Density, minimum direct gap and volume per atom of crystals of space group R-3m

Calculations with r2SCAN+rVV10 in VASP yielded the density, minimum direct gap and volume per atom of 12 crystals of space group R-3m, which are listed below. Only the mean atomic mass is taken directly from the formula rather than from the calculations.

| crystal | mean atomic mass (u) | density (g/cm³) | minimum direct gap (eV) | volume per atom (Å³) |
|---|---|---|---|---|
| B | 10.81 | 2.49 | 1.97 | 7.21 |
| LiHF2 | 11.49 | 2.36 | 9.33 | 8.09 |
| MgCl2 | 31.74 | 2.40 | 6.38 | 21.97 |
| HfS2 | 80.87 | 5.50 | 2.16 | 24.42 |
| Sc2Te2Se | 84.82 | 5.10 | 1.30 | 27.60 |
| LiYTe2 | 87.76 | 5.11 | 2.42 | 28.51 |
| CdBr2 | 90.74 | 5.23 | 3.53 | 28.82 |
| MgI2 | 92.70 | 4.47 | 4.21 | 34.42 |
| La2Se3 | 102.95 | 5.18 | 2.53 | 32.99 |
| Tl2O | 141.59 | 10.36 | 0.89 | 22.70 |
| TlBiSe2 | 142.83 | 8.03 | 0.35 | 29.55 |
| Bi2Te2Se | 150.43 | 7.55 | 0.50 | 33.09 |

The highest density in the table is that of Tl2O, at 10.36 g/cm³, whereas LiHF2, at 2.36 g/cm³, has the lowest. There is a tendency for the density to increase along with the mean atomic mass: crystals with a higher mean atomic mass mostly have a higher density. Not all crystals follow this pattern. The mean atomic mass is higher for MgI2 (92.70 u) than for HfS2 (80.87 u), whereas the density of MgI2 (4.47 g/cm³) is lower than that of HfS2 (5.50 g/cm³). Heavier atoms would by themselves raise the density of MgI2. However, its volume per atom of 34.42 Å³, compared with 24.42 Å³ for HfS2, more than compensates, and as density is the mean atomic mass divided by the volume per atom, MgI2 ends up the less dense crystal. Bi2Te2Se and Tl2O likewise do not follow the tendency. With 150.43 u, the mean atomic mass of Bi2Te2Se is higher than the 141.59 u of Tl2O, but its density (7.55 g/cm³) is lower than that of Tl2O (10.36 g/cm³). Although the atoms of Bi2Te2Se are heavier, it is the less dense of the two because they take up more room, with a volume per atom of 33.09 Å³ against 22.70 Å³ for Tl2O. Since density is the mean atomic mass divided by the volume per atom, this accounts for the difference entirely.